The table below lists the mean nearest-neighbour distance and formation energy of 7 crystals that contain carbon, as calculated with PET-OMat-S in UPET. No calculation is involved in the mean atomic mass, which is determined by the formula.

```
crystal            mean nearest-neighbour distance (Å)  mean atomic mass (u)  formation energy (eV/atom)
CaC2 (P-1)                                       1.697                  21.4                     -0.0783
Si7GeC8 (P3m1)                                   1.902                  22.8                     -0.1737
Cr2Mo2CN3 (P3m1)                                 2.092                  43.7                     -0.4092
Sc3CoC4 (Immm)                                   1.874                  30.2                     -0.5103
TiMo3CN3 (P3m1)                                  2.143                  48.7                     -0.5565
Nb4CN2 (I-4m2)                                   2.186                  58.8                     -0.8195
ZrHf2CN2 (I4/mmm)                                2.279                  81.4                     -1.5649
```

When the crystals are compared in pairs, the one with the larger mean nearest-neighbour distance usually also has the higher mean atomic mass. This does not hold for Si7GeC8 compared with Sc3CoC4. With a larger mean nearest-neighbour distance, 1.902 Å versus 1.874 Å, Si7GeC8 nonetheless has a lower mean atomic mass, 22.8 u versus 30.2 u. The smallest mean nearest-neighbour distance was calculated for CaC2, 1.697 Å, whereas ZrHf2CN2 reaches the largest mean nearest-neighbour distance in the set, 2.279 Å.